The table below lists the calculated density and volume per atom of 8 crystals that contain indium, obtained with PBEsol in VASP. The mean atomic mass is not a calculated result: it follows directly from the formula.

```
crystal        structure  mean atomic mass (u)  density (g/cm³)  volume per atom (Å³)
AlIn7Sb3As2P3         Pm                 89.92              5.2                 28.74
Ga6In2BiAs6P        Imm2                 83.59              5.6                 24.73
InMo3Te3          P6_3/m                112.21              7.6                 24.52
GaIn3S4             I422                 67.80              4.9                 23.05
LiInS             P4/mmm                 51.27              4.0                 21.14
In2CS                R3m                 68.43              5.5                 20.60
Y6Sc4GaInN12        C2/m                 44.41              5.7                 12.91
AlGaIn2N4           Cmmm                 47.80              7.1                 11.12
```

Next, set volume per atom against mean atomic mass. On the whole, the crystals with a larger volume per atom are those with a higher mean atomic mass. Compare AlIn7Sb3As2P3 with InMo3Te3. With 28.74 Å³ against 24.52 Å³, AlIn7Sb3As2P3 has the larger volume per atom, and still its mean atomic mass is lower: 89.92 u against 112.21 u. Of all entries, AlIn7Sb3As2P3 shows the largest volume per atom (28.74 Å³), while AlGaIn2N4 shows the smallest (11.12 Å³). Averaged over the 4 crystals that contain gallium, the volume per atom comes to 17.95 Å³, compared with 23.75 Å³ for the rest. Both Ga6In2BiAs6P and InMo3Te3 have close values of volume per atom (24.73 Å³ and 24.52 Å³), yet Ga6In2BiAs6P has a mean atomic mass of 83.59 u and InMo3Te3 one of 112.21 u.